**Table of density of states near the Fermi level and Fermi velocity for crystals of the CsCl type**

Listed are 6 crystals of the CsCl type with their density of states near the Fermi level and Fermi velocity, as calculated in Elk with revPBE+SOC. Relaxation of the structures had been done with PBEsol, ahead of the calculations listed here.

| crystal | DOS within 0.2 eV of the Fermi level (states/eV per atom) | mean Fermi velocity (×10⁵ m/s) |
|---|---|---|
| NiMo | 1.547 | 3.301 |
| ZnNi | 0.576 | 4.504 |
| AlRu | 0.773 | 5.555 |
| AlNi | 0.419 | 6.938 |
| ZrRu | 0.309 | 6.973 |
| TiRu | 0.251 | 7.300 |

A tendency showed between density of states near the Fermi level and Fermi velocity: as one rose, the other mostly fell. The comparison of AlRu with ZnNi ran the other way. With 0.773 states/eV per atom against 0.576 states/eV per atom, AlRu had the higher density of states near the Fermi level, yet its Fermi velocity of 5.555 ×10⁵ m/s was higher than the 4.504 ×10⁵ m/s of ZnNi.